# Values of band gaps for crystals of three elements

The 10 crystals of three elements below are listed with their band gaps, computed by HSE06 in VASP 6.6.1. All calculations use structures previously relaxed with PBEsol. The column of mean atomic mass is obtained directly from the composition.

| crystal | band gap (eV) | mean atomic mass (u) |
|---|---|---|
| NaCoO2 (R-3m) | 4.05 | 28.5 |
| Al5InN6 (R3) | 4.23 | 27.8 |
| HgPbS2 (P3m1) | 1.44 | 118.0 |
| LaPbTe2 (P4/mmm) | 0.00 | 150.3 |
| LaScO3 (C2/c) | 5.74 | 46.4 |
| ScAuO2 (P6_3/mmc) | 2.99 | 68.5 |
| AlCuTe2 (P3m1) | 0.19 | 86.4 |
| GaB2As3 (Imm2) | 1.15 | 52.7 |
| Ta3SbSe10 (P4mm) | 0.00 | 103.9 |
| HfP2S6 (Fdd2) | 3.30 | 48.1 |

- Within the table, the 3 crystals that contain oxygen show a mean band gap of 4.26 eV, compared with 1.47 eV for those that do not.
- Crystals with a larger band gap tend to have a lower mean atomic mass.
- An exception is HgPbS2: its band gap is larger than that of AlCuTe2 (1.44 eV against 0.19 eV), yet its mean atomic mass is higher (118.0 u against 86.4 u).